For 10 bismuth-doped crystals I ran r2SCAN calculations in VASP. The table shows the resulting distance to the site's neighbours and substitution energy.

| crystal | crystal structure | defect | mean distance to neighbours (Å) | substitution energy (eV) |
|---|---|---|---|---|
| IrSn2 | fluorite | Bi-doped, cell of 24 atoms | 2.8253 | 0.64 |
| SiGe | I2_12_12_1 | Bi-doped, cell of 32 atoms | 2.6671 | 1.69 |
| Mg2Pd3Si | R-3m | Bi-doped, cell of 24 atoms | 2.7037 | 1.73 |
| Hf3Te2Se2S2 | – | Bi-doped, sheet, cell of 27 atoms | 3.0080 | 1.87 |
| Al | fcc | Bi-doped, cell of 36 atoms | 2.9806 | 2.06 |
| SiSnC2 | R3m | Bi-doped, cell of 28 atoms | 2.2212 | 2.15 |
| ZrC | rock salt | Bi-doped, cell of 32 atoms | 2.4695 | 7.82 |
| SiO2 | P3_221 | Bi-doped, cell of 27 atoms | 2.0937 | 7.84 |
| Zr3SiO8 | Cmmm | Bi-doped, cell of 24 atoms | 2.2289 | 8.27 |
| Ba2ZrSnO6 | P4/mmm | Bi-doped, cell of 40 atoms | 2.1768 | 9.03 |

Bi-doped Hf3Te2Se2S2 has the largest distance to the site's neighbours in the table at 3.0080 Å, and Bi-doped SiO2 has the smallest distance to the site's neighbours at 2.0937 Å. In general, the distance to the site's neighbours goes down as the substitution energy goes up. Where the substitution energy is higher, the distance to the site's neighbours tends to be smaller. It doesn't hold for every pair. For Bi-doped Al I get a substitution energy of 2.06 eV and a distance to the site's neighbours of 2.9806 Å, for Bi-doped SiGe a substitution energy of 1.69 eV and a distance to the site's neighbours of 2.6671 Å, so Bi-doped Al has the higher substitution energy but its distance to the site's neighbours is larger. All defects here are neutral, with energies given for atoms exchanged with the pure elements.